### How crystals of three elements compare: bulk modulus, density and maximum zone-centre phonon frequency without LO shift

We calculated the bulk modulus, density and maximum zone-centre phonon frequency without LO shift of 13 crystals of three elements. The method was MACE-MPA-0, and the program was MACE. The results fill the table below. The mean atomic mass is bookkeeping. It follows from the formula of each crystal.

```
crystal	structure	bulk modulus (GPa)	density (g/cm³)	max. phonon at Γ, no LO shift (cm⁻¹)	mean atomic mass (u)
BaSrSn	Imm2	22	4.4	107	114.6
Fe3Pd4Pt	P4/mmm	181	11.3	214	98.5
CoNiW2	Pmmm	295	15.2	216	121.3
LiInS	P4/mmm	26	3.8	299	51.3
In5SbP4	I-4	62	4.8	315	82.0
TaRuS4	P2_1/c	145	6.8	348	68.4
TaNb3S8	Cmmm	96	4.9	372	59.7
Si4Ge5Pb	R3m	68	4.8	396	68.3
ZrHfSi4	Amm2	145	6.4	407	63.7
CoPtB2	Pmn2_1	197	11.7	650	68.9
ReMoO5	Cc	120	7.1	709	51.7
Si3PbC4	P3m1	186	5.7	784	42.4
CeLu2H9	P-3m1	111	8.3	1187	41.6
```

In most cases, the crystal with the higher density also has the higher bulk modulus. CeLu2H9 and Si3PbC4 go against the trend. The density is 8.3 g/cm³ for CeLu2H9 and 5.7 g/cm³ for Si3PbC4. But the bulk modulus is 111 GPa for CeLu2H9 and 186 GPa for Si3PbC4, so it is lower for CeLu2H9.